Calculated volume per atom and density for crystals of three elements

For 13 crystals of three elements, SevenNet-l3i5+D3(BJ) calculations in SevenNet yield the volume per atom and density shown in the table. The mean atomic mass does not come from the calculations. It follows directly from the formula.

| crystal | volume per atom (Å³) | mean atomic mass (u) | density (g/cm³) |
|---|---|---|---|
| BiOF (Fddd) | 15.5 | 81 | 8.69 |
| ZnPbTe2 (P-4m2) | 36.3 | 132 | 6.03 |
| LaIO (P4/nmm) | 26.1 | 94 | 5.98 |
| ZnCd2Te3 (P3m1) | 32.5 | 112 | 5.73 |
| ZnCdTe2 (R3m) | 31.4 | 108 | 5.73 |
| CuTe2Cl (P2_1/c) | 25.7 | 89 | 5.72 |
| SiGe5N8 (I-4) | 11.1 | 36 | 5.40 |
| Ta2Mo2O11 (R-3m) | 15.9 | 49 | 5.07 |
| Al3InN4 (P-43m) | 11.5 | 31 | 4.54 |
| LiNbO3 (P4mm) | 12.9 | 30 | 3.81 |
| SnSiO4 (F222) | 17.3 | 35 | 3.37 |
| Be4S3O (P-43m) | 11.8 | 19 | 2.61 |
| MgSiO3 (Ibam) | 14.1 | 20 | 2.36 |

A higher mean atomic mass usually goes with a larger volume per atom in this set. One exception is SiGe5N8 compared with MgSiO3. Its mean atomic mass is higher (36 u against 20 u), while its volume per atom is smaller (11.1 Å³ against 14.1 Å³). SnSiO4 and BiOF form another counterexample. BiOF carries the higher mean atomic mass of the two, 81 u to 35 u, yet BiOF ends up with a smaller volume per atom, 15.5 Å³ versus 17.3 Å³. The mean volume per atom is 33.4 Å³ over the 3 crystals that contain zinc and 16.2 Å³ over the others. At 36.3 Å³, the volume per atom of ZnPbTe2 is the largest in the set. SiGe5N8 has the smallest, 11.1 Å³.